**Calculated values: transverse speed of sound, minimum optical phonon frequency, bulk modulus and longitudinal speed of sound of crystals that contain silicon**

The table below lists transverse speed of sound, minimum optical phonon frequency, bulk modulus and longitudinal speed of sound for 15 crystals that contain silicon, calculated with PET-MAD-S 1.6 in UPET.

| crystal | transverse speed of sound (km/s) | min. optical phonon at Γ (cm⁻¹) | bulk modulus (GPa) | longitudinal speed of sound (km/s) |
|---|---|---|---|---|
| TaMoSiC (R3m) | 3.02 | 155.6 | 209.63 | 5.783 |
| Nb3WSi2 (C2) | 3.54 | 106.9 | 179.58 | 6.035 |
| HfSiC2 (P-4m2) | 2.88 | 247.5 | 170.35 | 5.826 |
| Si5GeSnC5 (Pm) | 5.40 | 83.9 | 168.00 | 8.840 |
| Ru2SiGe (P2_1) | 2.75 | 114.4 | 155.66 | 5.214 |
| CdSiB4 (Pmmm) | 3.04 | -193.1 | 147.15 | 6.464 |
| Si5Ge2C3 (C2) | 5.26 | 182.4 | 140.38 | 8.559 |
| CaSi6N8 (Imm2) | 5.67 | 73.6 | 136.85 | 9.373 |
| ZrTi3Si4 (Pm) | 4.49 | 157.2 | 135.37 | 7.496 |
| SiGe (Pmma) | 3.50 | 111.1 | 77.68 | 6.019 |
| Cd2Si2AsP3 (C2) | 2.99 | 63.6 | 73.82 | 5.405 |
| Si3Ge4Pb (Cm) | 2.73 | 43.0 | 66.18 | 4.786 |
| Si5Ge8Pb3 (Pmm2) | 2.41 | 23.3 | 61.26 | 4.327 |
| Na3SiH7 (P4/mbm) | 3.00 | -227.9 | 27.19 | 5.480 |
| NaCdSi (P4/nmm) | 1.91 | 76.2 | 24.67 | 3.340 |

The longitudinal speed of sound of CaSi6N8 is the highest in the set (9.373 km/s), and that of NaCdSi is the lowest (3.340 km/s). Transverse speed of sound tends to follow longitudinal speed of sound: the entries with a higher longitudinal speed of sound mostly show a higher transverse speed of sound. The tendency breaks for HfSiC2 and Na3SiH7. Although the longitudinal speed of sound of HfSiC2 (5.826 km/s) is higher than that of Na3SiH7 (5.480 km/s), the transverse speed of sound of HfSiC2 (2.88 km/s) is lower than that of Na3SiH7 (3.00 km/s). Negative entries in the phonon table are imaginary frequencies, printed with a minus sign by convention. They mean the structure is not stable in this form.